### Computed mean nearest-neighbour distance, band gap and work function for films that contain cadmium

For 10 films that contain cadmium, the mean nearest-neighbour distance, band gap and work function were calculated with PBEsol in GPAW. The values are collected in the following table.

| crystal | crystal structure | film | mean nearest-neighbour distance (Å) | band gap (eV) | work function (eV) |
|---|---|---|---|---|---|
| MgCdAg(001) | – | 10 Å, Cd at the surface | 2.83 | 0.00 | 3.9 |
| Li2CdAg3(001) | – | 14 Å, Cd at the surface | 2.75 | 0.00 | 4.1 |
| CdO(110) | rock salt | 5.0 Å | 2.29 | 0.00 | 4.9 |
| Li2CdGe(110) | Heusler | 6.7 Å | 2.68 | 0.00 | 4.0 |
| CaCdPb(10-10) | P-62m | 20.0 Å | 3.06 | 0.00 | 3.3 |
| CsCd2(110) | – | 8 Å, Cd at the surface | 3.60 | 0.00 | 3.0 |
| MgZn2CdO4(010) | Amm2 | 3.9 Å | 1.94 | 0.00 | 5.7 |
| Zn3CdS4(010) | Amm2 | 9.3 Å | 2.24 | 0.00 | 4.9 |
| Li2CdAg(100) | F-43m | 9.2 Å | 2.74 | 0.00 | 3.8 |
| SrGa2CdPd(100) | P4/nmm | 4.4 Å | 2.67 | 0.00 | 3.1 |

The largest mean nearest-neighbour distance in the table belongs to CsCd2(110) (3.60 Å), the smallest to MgZn2CdO4(010) (1.94 Å). The table shows a tendency for the work function to be smaller in crystals whose mean nearest-neighbour distance is larger. One counterexample is MgCdAg(001), whose mean nearest-neighbour distance of 2.83 Å is larger than that of SrGa2CdPd(100) (2.67 Å). Its work function of 3.9 eV is nevertheless larger than the 3.1 eV found for SrGa2CdPd(100).